### Calculated ionisation energy and surface energy of films that contain carbon

We report the ionisation energy and surface energy of 19 films that contain carbon. Every value results from a calculation with PBEsol in SIESTA.

```
crystal            crystal structure    film  ionisation energy (eV)  surface energy (J/m²)
Cs2PtC2(11-20)                 P-3m1   5.6 Å                    0.97                    0.2
Y2SeC(11-20)                    R-3m   7.4 Å                    3.11                    1.5
Si3C(11-20)                      R3m   3.4 Å                    4.98                    1.0
Ti2C(001)                      Fd-3m   4.3 Å                    3.42                    2.2
Si3SnC4(11-20)                  P3m1   8.0 Å                    4.93                    2.3
ZnSnTeC(11-20)                   R3m   3.8 Å                    5.01                    0.5
SnGeSiC(11-20)                  P3m1   3.7 Å                    4.75                    0.9
Si3Ge2C(11-20)                  P3m1   3.6 Å                    4.85                    0.6
Si2GeSnC2(11-20)                P3m1   7.0 Å                    4.36                    1.1
GePb2C(11-20)                    R3m   4.0 Å                    4.35                    0.5
Ge7C(11-20)                     P3m1   9.5 Å                    4.50                    0.6
Sc2CS(11-20)                    P3m1   5.6 Å                    3.16                    1.0
In2CS(11-20)                    P3m1   7.6 Å                    4.81                    0.9
Nb2SeCO2(100)                   P2_1  16.3 Å                    6.51                    0.4
Si3GeSn2C4(11-20)                R3m   3.4 Å                    4.65                    1.2
Si3Ge3SnC(010)                    Cm   3.8 Å                    4.87                    0.9
SiSnC2(11-20)                    R3m   6.6 Å                    4.89                    2.1
Si9C(11-20)                      R3m   3.7 Å                    5.07                    1.0
Si3GeC2(100)                    Imm2   8.0 Å                    5.12                    1.7
```

No systematic connection between ionisation energy and surface energy appears in these data. The surface energy separates Si3SnC4(11-20) (2.3 J/m²) from Si3Ge3SnC(010) (0.9 J/m²), even though their ionisation energy nearly matches (4.93 eV and 4.87 eV).